**Calculated volume per atom, bulk modulus, shear modulus and Poisson's ratio of crystals that contain molybdenum**

For 9 crystals that contain molybdenum, the volume per atom, bulk modulus, shear modulus and Poisson's ratio given below were calculated with r2SCAN+D3(BJ), using the unnamed plane-wave code.

```json
[
  {"crystal": "WMoSe4", "structure": "P-6m2", "volume per atom (Å³)": 20.49, "bulk modulus (GPa)": 53, "shear modulus (GPa)": 37.74, "Poisson's ratio": 0.2103},
  {"crystal": "WMoSe3S", "structure": "P3m1", "volume per atom (Å³)": 19.81, "bulk modulus (GPa)": 55, "shear modulus (GPa)": 39.19, "Poisson's ratio": 0.2107},
  {"crystal": "WMoSe3S", "structure": "Pmn2_1", "volume per atom (Å³)": 19.86, "bulk modulus (GPa)": 54, "shear modulus (GPa)": 38.64, "Poisson's ratio": 0.2117},
  {"crystal": "WMoSeS3", "structure": "P3m1", "volume per atom (Å³)": 18.53, "bulk modulus (GPa)": 59, "shear modulus (GPa)": 41.62, "Poisson's ratio": 0.2143},
  {"crystal": "Mo4TeS7", "structure": "P3m1", "volume per atom (Å³)": 18.70, "bulk modulus (GPa)": 57, "shear modulus (GPa)": 39.98, "Poisson's ratio": 0.2169},
  {"crystal": "NbMo3S8", "structure": "Imm2", "volume per atom (Å³)": 18.19, "bulk modulus (GPa)": 60, "shear modulus (GPa)": 38.14, "Poisson's ratio": 0.2360},
  {"crystal": "NbMoS4", "structure": "C2/m", "volume per atom (Å³)": 18.67, "bulk modulus (GPa)": 56, "shear modulus (GPa)": 33.74, "Poisson's ratio": 0.2507},
  {"crystal": "NbMoS4", "structure": "P-6m2", "volume per atom (Å³)": 18.65, "bulk modulus (GPa)": 58, "shear modulus (GPa)": 33.28, "Poisson's ratio": 0.2582},
  {"crystal": "HfMoS4", "structure": "P-6m2", "volume per atom (Å³)": 19.89, "bulk modulus (GPa)": 51, "shear modulus (GPa)": 26.86, "Poisson's ratio": 0.2742}
]
```

The largest and smallest values of the volume per atom are those of WMoSe4 (20.49 Å³) and NbMo3S8 (18.19 Å³). In general, the bulk modulus is lower where the volume per atom is larger. Contrary to this tendency, the bulk modulus of WMoSe4 (53 GPa) is higher than that of HfMoS4 (51 GPa), even though the volume per atom of WMoSe4 (20.49 Å³) is larger than that of HfMoS4 (19.89 Å³).